For 16 crystals that contain arsenic, the shear modulus and bulk modulus given below were calculated at the PET-MAD-S 1.6 level using UPET.

| crystal | structure | shear modulus (GPa) | bulk modulus (GPa) |
|---|---|---|---|
| In4Sb2AsP | P-42m | 22.6 | 50.78 |
| Al4Sb3As | P-43m | 29.8 | 54.23 |
| Al3Ga3BiSb3As2 | Cm | 31.4 | 54.06 |
| AlGa2In3As6 | P3m1 | 31.6 | 60.47 |
| Al5Ga3Sb4As4 | Pm | 33.1 | 58.00 |
| Ga2In4As3P3 | Cm | 33.3 | 62.92 |
| AlGaInAs2P | Cc | 37.3 | 65.68 |
| InBAsP | R3m | 37.6 | 74.87 |
| CaCuAs | P4/nmm | 38.3 | 61.47 |
| Al3Ga3SbAs3P2 | Cm | 40.7 | 67.75 |
| Al2AsP | F-43m | 43.4 | 72.69 |
| Ga6AsP4N | P1 | 54.0 | 86.91 |
| ThSc3As4 | Pm-3m | 59.6 | 94.86 |
| Ta2Nb2AsP3 | Cm | 100.9 | 168.66 |
| B3SbAs2 | Imm2 | 105.9 | 123.47 |
| AlBAsN | R3m | 107.8 | 143.72 |

A higher shear modulus is, for the most part, accompanied by a higher bulk modulus. The tendency does not hold for CaCuAs compared with AlGaInAs2P. Although the shear modulus of CaCuAs is higher, 38.3 GPa as opposed to 37.3 GPa, its bulk modulus of 61.47 GPa is lower than the 65.68 GPa of AlGaInAs2P. A mean shear modulus of 83.8 GPa is found for the 3 entries that contain boron, as against 42.8 GPa for the others.